## Elastic constant C33 and density of crystals that contain zinc

The table lists 12 crystals that contain zinc. For each crystal it gives the elastic constant C33 and density. All values were calculated with SevenNet-0 in SevenNet.

| crystal | C33 (GPa) | density (g/cm³) |
|---|---|---|
| ZnSiO3 (R32) | 355.9 | 5.132 |
| ZnO (wurtzite) | 208.5 | 5.444 |
| Zn5HgO6 (P3m1) | 208.4 | 6.511 |
| MgZn2CdO4 (R3m) | 202.9 | 5.115 |
| ZnCo3Si5 (P3m1) | 174.3 | 5.384 |
| ZnPtSe2 (P-3m1) | 133.5 | 8.978 |
| ZnCdSiGeO6 (R3) | 127.9 | 5.851 |
| ZnInNiSb (P3m1) | 112.7 | 7.624 |
| Zn6As3P (R-3m) | 96.6 | 5.248 |
| MgZn2Cd3Se2S4 (P3m1) | 91.9 | 4.332 |
| ZnCd2HgS4 (P3m1) | 90.6 | 5.157 |
| ZnAg2PbS4 (I-42m) | 61.6 | 5.258 |

The elastic constant C33 does not follow the density in any clear way here. Split the table by whether the crystals contain sulfur. The 3 that do have a mean density of 4.916 g/cm³. The rest have 6.143 g/cm³. The density ranges from 4.332 g/cm³ to 8.978 g/cm³. The low end is MgZn2Cd3Se2S4. The high end is ZnPtSe2.